**Substitution energy and change in volume per atom of bismuth-doped crystals**

The table below lists the substitution energy and change in volume per atom of 12 bismuth-doped crystals, all calculated with optB88-vdW in CP2K.

```
crystal       crystal structure                                                               defect  substitution energy (eV)  change in volume (%)
SrSc2O4                    Cmcm                                           Bi-doped, cell of 42 atoms                     7.043                   2.9
ZrTiSe4                    P2/m  Bi-doped, +2.4% biaxial strain in the (100) plane, cell of 24 atoms                     4.177                   0.3
Mg2MoN2Cl                 P-6m2                                           Bi-doped, cell of 24 atoms                     2.681                   5.4
TaWTe2Se2                  P3m1                                           Bi-doped, cell of 24 atoms                     2.188                   2.0
Cd3Hg2Te3Se2                R3m                                           Bi-doped, cell of 30 atoms                     1.942                   0.5
WTe2                   P6_3/mmc                                           Bi-doped, cell of 24 atoms                     1.610                   0.4
PtSnS4                    P-3m1   Bi-doped, +2% biaxial strain in the (0001) plane, cell of 24 atoms                     1.126                   0.1
BaAu2SnS4                C222_1                                           Bi-doped, cell of 32 atoms                     1.042                   0.3
Si2GeSn                    P3m1                                           Bi-doped, cell of 32 atoms                     0.942                   1.2
Sn5C3                     P-43m                                           Bi-doped, cell of 32 atoms                     0.328                   0.7
GeSn                       P3m1                                           Bi-doped, cell of 24 atoms                     0.267                   3.3
As2Te3                      P-1                                           Bi-doped, cell of 50 atoms                    -0.470                   1.1
```

The change in volume per atom does not follow the substitution energy in any obvious way here. If we split the table, the 5 crystals that contain tin come to a mean substitution energy of 0.741 eV, and the remaining ones to 2.739 eV. Of all the crystals in the table, Bi-doped SrSc2O4 has the highest substitution energy, 7.043 eV, and Bi-doped As2Te3 the lowest, -0.470 eV.

Each defect is neutral, and its energy is calculated for atoms exchanged with the pure elements.